**Table of effective electron mass, minimum direct gap and effective hole mass for crystals of two elements**

The effective electron mass, minimum direct gap and effective hole mass in this table belong to 8 crystals of two elements and result from calculations with HLE17 in VASP. The crystal structures were relaxed with HSE06+D3 before these calculations.

```
crystal,structure,electron mass (mₑ),minimum direct gap (eV),hole mass (mₑ)
HgCl,I4/mmm,0.84,3.3,1.55
HgF,I4/mmm,0.42,2.8,4.08
HgI,I4/mmm,0.25,2.1,0.94
Bi2Te3,R-3m,0.15,0.8,0.20
HgBr,I4/mmm,0.47,2.9,1.47
HfSe2,CdI2 type,0.56,1.6,0.31
Bi2Te3,R3m,0.14,0.7,0.27
GaSe,R3m,0.18,1.5,0.45
```

The minimum direct gap ranges from 0.7 eV for Bi2Te3 (R3m) up to 3.3 eV for HgCl. You can see a tendency for the minimum direct gap to be larger where the effective hole mass is larger.

HgF does not fit this tendency: its effective hole mass is larger than that of HgCl (4.08 mₑ against 1.55 mₑ), yet its minimum direct gap is smaller, 2.8 eV against 3.3 eV. The series HgF 2.8 eV, HgCl 3.3 eV, HgBr 2.9 eV, HgI 2.1 eV replaces one element by the next one down its group. The minimum direct gap does not move in one direction throughout.